Single layers: density of states near the Fermi level and maximum atomic spin moment

This table gives the density of states near the Fermi level and maximum atomic spin moment of 6 single layers. The values come from r2SCAN+rVV10 calculations run in the unnamed code.

| crystal | DOS within 0.2 eV of the Fermi level (states/eV per atom) | max. spin moment of an atom (μB) |
|---|---|---|
| CrSe2 | 0.592 | 2.6 |
| CrCuBr4 | 0.626 | 3.0 |
| FeCl2 | 0.711 | 3.6 |
| MnGeTe3 | 0.504 | 4.2 |
| CrTe2 | 0.405 | 2.9 |
| CrGa2S4 | 0.527 | 3.5 |

In this table, the maximum atomic spin moment does not follow the density of states near the Fermi level in any clear way. The largest value of the density of states near the Fermi level is 0.711 states/eV per atom, for FeCl2. The smallest is 0.405 states/eV per atom, for CrTe2.